Calculated mean nearest-neighbour distance, electron affinity and band gap of films that contain nitrogen

For each of 6 films that contain nitrogen, the table shows the mean nearest-neighbour distance, electron affinity and band gap. These are calculated values (AM05, SIESTA).

| crystal | crystal structure | film | mean nearest-neighbour distance (Å) | electron affinity (eV) | band gap (eV) |
|---|---|---|---|---|---|
| ZrNF(110) | half-Heusler | 9.1 Å | 2.1480 | 1.83 | 2.8 |
| SrZnNF(100) | P4/nmm | 5.5 Å | 2.1652 | 2.21 | 1.0 |
| YSc2N3(110) | I4/mmm | 4.6 Å | 2.1564 | 2.37 | 0.3 |
| TiHgN2(11-20) | P3m1 | 6.9 Å | 1.9198 | 2.51 | 1.6 |
| AlN(11-20) | wurtzite | 4.7 Å | 1.8372 | 3.25 | 2.2 |
| InN(110) | zinc blende | 12.5 Å | 2.1468 | 4.71 | 0.4 |

As a rule, a larger electron affinity comes with a smaller mean nearest-neighbour distance here, with some exceptions. SrZnNF(100) and ZrNF(110) run the other way. The electron affinity of SrZnNF(100), at 2.21 eV, is larger than the 1.83 eV of ZrNF(110), yet the mean nearest-neighbour distance of SrZnNF(100) is larger, at 2.1652 Å against 2.1480 Å.